For 16 films with (010) faces, we calculate the ionisation energy and band gap with r2SCAN, running the calculations in the unnamed code, and collect the results in the table below.

```
crystal           crystal structure    film  ionisation energy (eV)  band gap (eV)
SrSO3(010)                   P2_1/m  15.7 Å                    5.99          4.520
MgSc2GeO6(010)               P2_1/c   8.0 Å                    6.58          3.537
BaH2(010)                      Pnma   6.2 Å                    3.91          3.313
Mg4ZnO5(010)                   Immm   6.3 Å                    5.06          3.284
Mg2CdSe3(010)                    Cc   6.3 Å                    6.19          2.747
Mg2Zn2CdTe5(010)               Imm2   6.7 Å                    5.62          2.208
SnSiO4(010)                    Cmmm   9.6 Å                    7.25          2.028
SrS3(010)                      Aea2   4.0 Å                    4.88          1.849
Mg6Se5S(010)                   C2/m  17.2 Å                    5.16          1.754
AlGa2In2P5(010)                  Cm   7.9 Å                    5.62          1.621
Al4GaAs5(010)                    Cm   8.0 Å                    5.58          1.487
Ag2SiSe3(010)                Cmc2_1  10.8 Å                    5.54          1.441
OsP2(010)                      Pnnm  14.7 Å                    5.60          0.731
AlIn4Sb5(010)                    Cm   6.9 Å                    4.88          0.437
Ag2O3(010)                     Fdd2   6.5 Å                    6.81          0.266
TiPdSi2(010)                 Pmc2_1   4.8 Å                    4.74          0.263
```

SnSiO4(010) has the highest ionisation energy in the table, 7.25 eV, while BaH2(010) has the lowest, 3.91 eV. This set of crystals reveals no clear connection between the band gap and the ionisation energy.